This table gives calculated net spin moment per atom and band gap on the k-point mesh of 13 crystals that contain lithium. The calculations were done with PBE+U in VASP. A gap below 0.1 eV counts as zero. Unlike the other values, the mean atomic mass comes directly from the formula.

| crystal | structure | mean atomic mass (u) | net moment per atom (μB) | gap on the k-point mesh (eV) |
|---|---|---|---|---|
| Li2VMo2O8 | P1 | 30 | 0.231 | 1.26 |
| Li2Fe3AsO8 | R-3m | 27 | 0.357 | 1.21 |
| LiEuPb | P6_3mc | 122 | 2.432 | 0.00 |
| LiFeSnO4 | Imma | 35 | 0.000 | 1.87 |
| Li4Ti5Fe3O16 | Cm | 25 | 0.143 | 1.57 |
| Na3Li3MnO4 | P6_3mc | 19 | 0.455 | 1.81 |
| Li2V3FeO10 | Pm | 24 | 0.313 | 0.81 |
| LiMnPO4 | Pnma | 22 | 0.000 | 4.04 |
| Li2VFeF7 | Imm2 | 23 | 0.182 | 2.13 |
| LiLa4VO8 | Cmmm | 53 | 0.000 | 1.12 |
| Li2Fe3SbO8 | Cc | 31 | 0.000 | 2.18 |
| Li2Mn3CuO8 | R-3m | 26 | 0.725 | 0.00 |
| Li2V3MnO10 | Pm | 24 | 0.250 | 0.62 |

Crystals with larger band gaps on the k-point mesh mostly have smaller net spin moments per atom. Compare Na3Li3MnO4 and LiLa4VO8. With 1.81 eV, the band gap on the k-point mesh of Na3Li3MnO4 is larger than the 1.12 eV of LiLa4VO8, yet its net spin moment per atom, 0.455 μB, is larger than 0.000 μB. The tendency likewise fails for Li2Fe3AsO8 and Li2V3MnO10. With 1.21 eV against 0.62 eV, Li2Fe3AsO8 has the larger band gap on the k-point mesh, while its net spin moment per atom (0.357 μB) is larger than that of Li2V3MnO10 (0.250 μB).